## Computed elastic constant C13, elastic constant C11 and bulk modulus: crystals of space group P-3m1

This table holds calculated elastic constant C13, elastic constant C11 and bulk modulus of 8 crystals of space group P-3m1. Method: SevenNet-l3i5+D3(BJ), program: SevenNet.

```
crystal    C13 (GPa)  C11 (GPa)  bulk modulus (GPa)
LuScAl2O6        148        293              194.55
YGa2InO6         131        240              166.45
ZnAl2SnO6         69        287              105.73
Mg3Sb2            32         65               47.28
LaScF6            23        132               88.83
TiSnS4            19        139               47.62
HfSn4Se10         16         88               32.17
ZrTiS4            12        130               41.54
```

Where the bulk modulus is higher, the elastic constant C13 is usually higher too. Compare LaScF6 and Mg3Sb2: the bulk modulus is higher for LaScF6 (88.83 GPa, against 47.28 GPa), but the elastic constant C13 is lower (23 GPa, against 32 GPa).